# On the electron affinity, band gap and ionisation energy of films with (11-20) faces that contain sulfur

Calculations with HSEsol in VASP 6.6.1 provide the electron affinity, band gap and ionisation energy of the 13 films with (11-20) faces that contain sulfur gathered in the table below. Before these calculations were made, the structures had been relaxed with a different method, PBE.

```
crystal             crystal structure    film  electron affinity (eV)  band gap (eV)  ionisation energy (eV)
SnPb2SeS2(11-20)                 P3m1   6.4 Å                     3.8           0.89                    4.73
PbSnS2(11-20)                    R-3m   8.4 Å                     3.3           1.66                    5.00
Sn2Pb3Se3S2(11-20)               R-3m   8.6 Å                     3.5           1.55                    5.04
Sn2SeS(11-20)                    R-3m   8.4 Å                     3.7           1.40                    5.06
SnPbTeS(11-20)                    R3m   4.4 Å                     3.4           1.80                    5.21
Al2CS(11-20)                      R3m   3.5 Å                     2.8           2.69                    5.46
Hg2SeS(11-20)                    P3m1   6.5 Å                     4.5           1.89                    6.35
CdHgSeS(11-20)                   P3m1   4.3 Å                     3.8           2.66                    6.44
NaYbS2(11-20)                    R-3m   3.9 Å                     2.5           4.01                    6.49
Cd2SeS(11-20)                    P3m1   6.4 Å                     3.9           2.71                    6.61
CdS(11-20)                  NiAs type  15.3 Å                     4.8           1.88                    6.66
MgZnSeS(11-20)                   P3m1   8.1 Å                     3.3           3.54                    6.82
Mg2SeS(11-20)                    P3m1  10.3 Å                     3.1           3.82                    6.94
```

- Of the crystals listed, NaYbS2(11-20) has the largest band gap, 4.01 eV, and SnPb2SeS2(11-20) the smallest, at 0.89 eV.
- Comparing the band gap with the ionisation energy, one finds that the two mostly rise together, a larger band gap going with a higher ionisation energy in most of the table.
- Compare Al2CS(11-20) and CdS(11-20). Although the band gap of Al2CS(11-20) is larger (2.69 eV against 1.88 eV), its ionisation energy (5.46 eV) is lower than the 6.66 eV of CdS(11-20).
- The comparison of PbSnS2(11-20) with Sn2SeS(11-20) also runs against the trend. With a band gap of 1.66 eV, PbSnS2(11-20) exceeds the 1.40 eV of Sn2SeS(11-20) and thus has the larger band gap, but its ionisation energy (5.00 eV) is lower than the value of 5.06 eV obtained for Sn2SeS(11-20).
- Al2CS(11-20) and Cd2SeS(11-20) have nearly the same band gap, 2.69 eV and 2.71 eV, but their ionisation energies differ clearly, at 5.46 eV and 6.61 eV.
- A mean band gap of 1.46 eV is found for the 5 crystals that contain tin, and of 2.90 eV for the rest.